Listed here are 16 crystals that contain magnesium together with their volume per atom and band gap, which were obtained from PBEsol+D3(BJ) calculations in SIESTA. The mean atomic mass is not a calculated result but follows directly from the chemical formula.

```
crystal     structure  volume per atom (Å³)  mean atomic mass (u)  band gap (eV)
Mg4ZnO5          Immm                  9.31                    24          3.385
Mg5Zn3O8       I4/mmm                  9.33                    28          2.207
MgF2         fluorite                  9.94                    21          6.293
MgZnO2             Cm                 11.71                    30          1.948
MgZnO2         Pmc2_1                 11.73                    30          2.083
Ca2MgO3         P-3m1                 11.92                    25          3.925
MgSe        rock salt                 19.89                    52          1.922
MgSiP2          I-42d                 20.44                    29          1.050
Mg3BeHg3S7        R3m                 22.16                    65          0.732
MgS              P3m1                 22.44                    28          3.425
Mg2ZnCdSe4         Cm                 25.35                    68          1.759
MgCdSe2          P3m1                 26.38                    74          1.542
Na2MgSe2        P-4m2                 26.58                    46          2.439
MgCdSe2         P-4m2                 26.91                    74          1.615
SrMg2Sb2        P-3m1                 28.60                    76          0.879
MgTe         wurtzite                 32.37                    76          2.717
```

Across the table, the band gap ranges from 0.732 eV for Mg3BeHg3S7 to 6.293 eV for MgF2. Crystals with a larger band gap tend to have a lower mean atomic mass. This does not hold for MgTe compared with MgSiP2. With a larger band gap, 2.717 eV versus 1.050 eV, MgTe nonetheless has a higher mean atomic mass, 76 u versus 29 u.